Calculated densities of states near the Fermi level for crystals that contain lead

This page collects calculated densities of states near the Fermi level for 13 crystals that contain lead. The calculations used PBEsol in VASP 6.6.1. The column for mean atomic mass comes from the formula alone.

| crystal | mean atomic mass (u) | DOS within 0.2 eV of the Fermi level (states/eV per atom) |
|---|---|---|
| V6GePb (P-6m2) | 73.2 | 1.265 |
| FeGePb (Ima2) | 111.9 | 0.648 |
| TaMnSi2Pb2 (C2/m) | 117.7 | 0.595 |
| SnPb (R-3m) | 163.0 | 0.524 |
| Sn2Pb (antifluorite) | 148.2 | 0.422 |
| VPbO3 (P4mm) | 61.2 | 0.406 |
| HfNbPb2O6 (I4mm) | 78.2 | 0.397 |
| CaPb2BiAs (P3m1) | 147.7 | 0.350 |
| HgPbTeSe (R3m) | 153.6 | 0.278 |
| NbPb2SbO6 (P4/mmm) | 72.5 | 0.224 |
| SnPbBi2O6 (P4/mmm) | 84.0 | 0.167 |
| MgCdPb2Sb4 (I-4) | 129.8 | 0.090 |
| Si3Sn6Pb (Cm) | 100.4 | 0.044 |

Knowing the mean atomic mass tells little about the density of states near the Fermi level here. V6GePb has a mean atomic mass of 73.2 u and NbPb2SbO6 one of 72.5 u. Their density of states near the Fermi level values, 1.265 states/eV per atom and 0.224 states/eV per atom, lie well apart. V6GePb has the highest density of states near the Fermi level here (1.265 states/eV per atom). Si3Sn6Pb has the lowest (0.044 states/eV per atom).